### Electron affinity, band gap and ionisation energy across films with (10-10) faces

This table gives electron affinity, band gap and ionisation energy for 10 films with (10-10) faces. Calculations done in GPAW at the PBE level. Structures were relaxed beforehand with a different method, PBEsol.

```
crystal         crystal structure             film  electron affinity (eV)  band gap (eV)  ionisation energy (eV)
Sr2MgH6(10-10)              P-3m1           14.1 Å                   1.154            1.6                   2.775
SiC(10-10)               wurtzite  8.0 Å, H-capped                   1.789            3.1                   4.893
BaNaP(10-10)                P-62m            6.8 Å                   2.055            0.5                   2.592
Ge(10-10)                P6_3/mmc  6.9 Å, H-capped                   3.298            1.0                   4.346
InSb(10-10)              wurtzite            8.0 Å                   3.674            0.8                   4.440
GaP(10-10)               wurtzite           10.0 Å                   3.791            1.5                   5.245
GaAs(10-10)              wurtzite           13.8 Å                   3.920            0.9                   4.852
GaN(10-10)               wurtzite            8.3 Å                   3.984            1.7                   5.692
GaInS3(10-10)                 R32            5.5 Å                   4.398            2.0                   6.386
CdSe(10-10)              wurtzite           14.9 Å                   4.581            1.1                   5.649
```

Crystals with a larger electron affinity mostly have a higher ionisation energy too. Not without exceptions. Ge(10-10) and SiC(10-10) go against this. Electron affinity: 3.298 eV for Ge(10-10), 1.789 eV for SiC(10-10). Ionisation energy: 4.346 eV for Ge(10-10), 4.893 eV for SiC(10-10). So Ge(10-10) has the larger electron affinity but the lower ionisation energy. 4 crystals contain gallium. Their mean electron affinity is 4.023 eV. The others average 2.759 eV. For electron affinity, CdSe(10-10) is at the top with 4.581 eV and Sr2MgH6(10-10) at the bottom with 1.154 eV.